With HSE06 in the unnamed code, the lattice parameter a and density of states near the Fermi level were calculated for 6 crystals of space group P4/nmm. The results are listed in the table.

```
crystal   a (Å)  DOS within 0.2 eV of the Fermi level (states/eV per atom)
TaPt     3.3308                                                       0.33
TaPd     3.2772                                                       0.36
TaRh     3.2570                                                       0.56
TaNi     3.1380                                                       0.41
TiVC     3.0661                                                       0.48
TiVN     3.0286                                                       0.32
```

In this table, no clear relation is seen between density of states near the Fermi level and lattice parameter a. A steady rise in lattice parameter a is seen down the group: TaNi 3.1380 Å, TaPd 3.2772 Å, TaPt 3.3308 Å. Only one element is changed.